This table summarizes calculated values of degree of spin polarisation near the Fermi level, Fermi velocity and maximum atomic spin moment for 8 crystals of three elements. Each value comes from r2SCAN, as implemented in GPAW. Before these calculations, the crystal structures had been relaxed with PBEsol.

\begin{tabular}{lrrr}
\hline
crystal & degree of spin polarisation (\%) & mean Fermi velocity (×10⁵ m/s) & max. spin moment of an atom (μB) \\
\hline
Fe2SbTe (P-6m2) & 35 & 2.751 & 1.9 \\
MnIrSb (half-Heusler) & 24 & 5.236 & 3.6 \\
HfCoSi (half-Heusler) & 69 & 2.307 & 0.6 \\
V2SbTe (P-6m2) & 44 & 3.391 & 1.9 \\
RbMnTe2 (I-4m2) & 100 & 4.226 & 4.0 \\
Fe2CoPt (I4/mmm) & 70 & 3.664 & 3.0 \\
TaMn2Al (Heusler) & 100 & 2.496 & 1.3 \\
Co2BrN (P3m1) & 64 & 2.047 & 1.9 \\
\hline
\end{tabular}

In most cases, a crystal with a larger maximum atomic spin moment than another also has a higher Fermi velocity. Among the departures from this tendency is Co2BrN. Its maximum atomic spin moment of 1.9 μB exceeds the 1.3 μB of TaMn2Al, whereas its Fermi velocity (2.047 ×10⁵ m/s) is lower than the 2.496 ×10⁵ m/s found for TaMn2Al. The 3 crystals that contain manganese have a mean Fermi velocity of 3.986 ×10⁵ m/s, compared with 2.832 ×10⁵ m/s for the rest.